Crystals of space group Pmmm that contain tin, computed formation energy, density and lattice parameter a

Calculations with r2SCAN+rVV10 in the unnamed plane-wave code gave formation energy, density and lattice parameter a for 12 crystals of space group Pmmm that contain tin. The results are listed below. The mean atomic mass comes from the formula, not from the calculations.

| crystal | formation energy (eV/atom) | density (g/cm³) | a (Å) | mean atomic mass (u) |
|---|---|---|---|---|
| Sn3Pb3Te5S | -0.385 | 7.2 | 4.470 | 137 |
| CuAgAuSn | 0.039 | 11.9 | 4.039 | 122 |
| CuAgPdSn | -0.140 | 10.3 | 3.746 | 99 |
| CuPd2Sn | -0.349 | 10.8 | 3.941 | 99 |
| NiCu2Pd3Sn2 | -0.269 | 10.5 | 3.928 | 93 |
| CoCuAgSn | 0.251 | 10.0 | 3.493 | 87 |
| NiCuAgSn | 0.053 | 9.8 | 3.453 | 87 |
| Ni5Cu4Pd3Sn4 | -0.153 | 10.1 | 3.764 | 84 |
| Ni7Cu4PdSn4 | -0.099 | 9.9 | 3.675 | 78 |
| Ni2CuSn | -0.080 | 9.7 | 3.683 | 75 |
| Ti2ZnSn | -0.303 | 6.9 | 2.932 | 70 |
| ZrHfSn2O8 | -2.856 | 7.1 | 3.212 | 53 |

The lattice parameter a is largest for Sn3Pb3Te5S (4.470 Å) and smallest for Ti2ZnSn (2.932 Å). Where the lattice parameter a is larger, the mean atomic mass is mostly higher too. Compare Ni2CuSn and NiCuAgSn. For Ni2CuSn, the lattice parameter a is 3.683 Å, for NiCuAgSn it is 3.453 Å. So the lattice parameter a of Ni2CuSn is larger. But the mean atomic mass of Ni2CuSn, 75 u, is lower than that of NiCuAgSn, 87 u.